Calculated band gap and volume per atom for crystals that contain gallium

For 11 crystals that contain gallium, band gap and volume per atom were calculated with PW91 using SIESTA. The results are given below. Measured band gaps are usually larger than those calculated with PW91.

```json
[
  {"crystal": "AlGaB2N4 (Cm)", "band gap (eV)": 3.9, "volume per atom (Å³)": 8.50},
  {"crystal": "GaInAg2Se4 (Ama2)", "band gap (eV)": 0.0, "volume per atom (Å³)": 28.20},
  {"crystal": "ScGa2B3As6 (P3m1)", "band gap (eV)": 0.0, "volume per atom (Å³)": 19.30},
  {"crystal": "Ga2InAs3 (P3m1)", "band gap (eV)": 0.0, "volume per atom (Å³)": 25.99},
  {"crystal": "AlGaIn2N4 (I-4)", "band gap (eV)": 0.9, "volume per atom (Å³)": 13.60},
  {"crystal": "GaAlAs2 (P3m1)", "band gap (eV)": 0.7, "volume per atom (Å³)": 23.91},
  {"crystal": "Sc2AlGaO6 (R3)", "band gap (eV)": 4.4, "volume per atom (Å³)": 10.55},
  {"crystal": "Ga2InN3 (Cm)", "band gap (eV)": 0.5, "volume per atom (Å³)": 13.27},
  {"crystal": "Ga7As2P3N2 (Imm2)", "band gap (eV)": 0.0, "volume per atom (Å³)": 19.01},
  {"crystal": "Ga4NiCu4Pd (P4mm)", "band gap (eV)": 0.0, "volume per atom (Å³)": 13.70},
  {"crystal": "ScGa2B3P6 (P3m1)", "band gap (eV)": 0.0, "volume per atom (Å³)": 16.75}
]
```

The largest volume per atom in the table belongs to GaInAg2Se4 (28.20 Å³), the smallest to AlGaB2N4 (8.50 Å³). A larger band gap is mostly accompanied by a smaller volume per atom. Compare GaAlAs2 (band gap 0.7 eV, volume per atom 23.91 Å³) with Ga4NiCu4Pd (band gap 0.0 eV, volume per atom 13.70 Å³). Here the crystal with the larger band gap has the larger volume per atom.